**Tabulated formation energy, density of states near the Fermi level and mean nearest-neighbour distance of crystals of space group Pmm2**

For 9 crystals of space group Pmm2, the formation energy, density of states near the Fermi level and mean nearest-neighbour distance were calculated with PBEsol in VASP 6.6.1. The values are collected in the following table.

<table>
<tr><th>crystal</th><th>formation energy (eV/atom)</th><th>DOS within 0.2 eV of the Fermi level (states/eV per atom)</th><th>mean nearest-neighbour distance (Å)</th></tr>
<tr><td>Ti3Zn</td><td>-0.043</td><td>1.035</td><td>2.765</td></tr>
<tr><td>NbMo3C2N2</td><td>-0.630</td><td>0.218</td><td>2.173</td></tr>
<tr><td>ZrTi2VSi4</td><td>-0.529</td><td>0.567</td><td>2.556</td></tr>
<tr><td>CdNiPd2</td><td>-0.063</td><td>0.988</td><td>2.687</td></tr>
<tr><td>Cu3SbP</td><td>0.064</td><td>0.344</td><td>2.368</td></tr>
<tr><td>Co5Re3</td><td>0.072</td><td>0.996</td><td>2.490</td></tr>
<tr><td>Cu2AgIr</td><td>0.257</td><td>0.761</td><td>2.607</td></tr>
<tr><td>Ge5C3</td><td>0.501</td><td>0.110</td><td>2.049</td></tr>
<tr><td>MnCoNi5Os</td><td>0.051</td><td>1.181</td><td>2.473</td></tr>
</table>

In general, a higher density of states near the Fermi level goes with a larger mean nearest-neighbour distance, although the trend is not strict. One counterexample is MnCoNi5Os, whose density of states near the Fermi level of 1.181 states/eV per atom is higher than that of CdNiPd2 (0.988 states/eV per atom). Its mean nearest-neighbour distance of 2.473 Å is nevertheless smaller than the 2.687 Å found for CdNiPd2. The mean nearest-neighbour distance ranges from 2.049 Å for Ge5C3 to 2.765 Å for Ti3Zn.